Degree of spin polarisation near the Fermi level and density of states near the Fermi level of crystals of space group P4/mmm

Below are 17 crystals of space group P4/mmm with their degree of spin polarisation near the Fermi level and density of states near the Fermi level. All values were calculated in SIESTA at the PBEsol level. Structures were relaxed beforehand with r2SCAN.

```
crystal    degree of spin polarisation (%)  DOS within 0.2 eV of the Fermi level (states/eV per atom)
Sr2FeBiO6                              7.1                                                       0.18
Ba2TiVO6                              68.2                                                       0.22
LaTiAl2O6                             99.9                                                       0.25
Sr2TaFeO6                             47.5                                                       0.25
Sr2NbFeO6                             38.7                                                       0.27
NbFePb2O6                             43.7                                                       0.27
Sr2TaRuO6                             33.2                                                       0.28
Ca2ZrRuO6                             19.7                                                       0.33
Ba2TaRuO6                             19.9                                                       0.33
Ba2ZrRuO6                              8.3                                                       0.35
SrLuFe2O5                             46.0                                                       0.42
SrYFe2O5                              47.0                                                       0.42
SrLaFe2O5                             52.0                                                       0.45
LuFe2BiO6                             60.7                                                       0.52
BaZrFe2O6                             60.3                                                       0.62
BaHfFe2O6                             61.8                                                       0.63
MnFePt6                                0.9                                                       0.80
```

- LaTiAl2O6 has the highest degree of spin polarisation near the Fermi level, at 99.9 %. MnFePt6 has the lowest, at 0.9 %.
- Plotted against the density of states near the Fermi level, the degree of spin polarisation near the Fermi level would show no clear pattern for these entries.
- For the 4 entries that contain ruthenium, the mean degree of spin polarisation near the Fermi level comes to 20.3 %, against 48.8 % for the others.